Shown below are 10 films that contain germanium with their density of states near the Fermi level and work function. All values were calculated with PBEsol using SIESTA. The calculations start from structures that had already been relaxed with PBE.

```json
[
  {"crystal": "Pt4SiGe(010)", "crystal structure": "C2/m", "film": "4.0 Å", "DOS within 0.2 eV of the Fermi level (states/eV per atom)": 0.512, "work function (eV)": 5.194},
  {"crystal": "NiPtGe(100)", "crystal structure": "I-4m2", "film": "3.9 Å", "DOS within 0.2 eV of the Fermi level (states/eV per atom)": 0.668, "work function (eV)": 4.898},
  {"crystal": "SnGeSiC(11-20)", "crystal structure": "R3m", "film": "5.7 Å", "DOS within 0.2 eV of the Fermi level (states/eV per atom)": 0.467, "work function (eV)": 4.750},
  {"crystal": "Pt2SiGe(010)", "crystal structure": "Pmc2_1", "film": "18.3 Å", "DOS within 0.2 eV of the Fermi level (states/eV per atom)": 0.377, "work function (eV)": 4.626},
  {"crystal": "NiPtSiGe(010)", "crystal structure": "Pmc2_1", "film": "6.0 Å", "DOS within 0.2 eV of the Fermi level (states/eV per atom)": 0.626, "work function (eV)": 4.596},
  {"crystal": "MnCoGe(11-20)", "crystal structure": "P6_3/mmc", "film": "8.2 Å", "DOS within 0.2 eV of the Fermi level (states/eV per atom)": 0.870, "work function (eV)": 4.550},
  {"crystal": "MnGaGe(100)", "crystal structure": "P4/nmm", "film": "5.9 Å", "DOS within 0.2 eV of the Fermi level (states/eV per atom)": 0.728, "work function (eV)": 4.517},
  {"crystal": "NbNi2Ge(100)", "crystal structure": "Pmmn", "film": "8.0 Å", "DOS within 0.2 eV of the Fermi level (states/eV per atom)": 1.030, "work function (eV)": 4.321},
  {"crystal": "TiCuGe(100)", "crystal structure": "Cmcm", "film": "5.6 Å", "DOS within 0.2 eV of the Fermi level (states/eV per atom)": 0.822, "work function (eV)": 3.967},
  {"crystal": "LiGe(110)", "crystal structure": "I4_1/a", "film": "10.5 Å", "DOS within 0.2 eV of the Fermi level (states/eV per atom)": 0.271, "work function (eV)": 3.619}
]
```

No consistent pattern links the density of states near the Fermi level to the work function in these data. Among these crystals, the density of states near the Fermi level is highest for NbNi2Ge(100) and lowest for LiGe(110), at 1.030 states/eV per atom and 0.271 states/eV per atom respectively.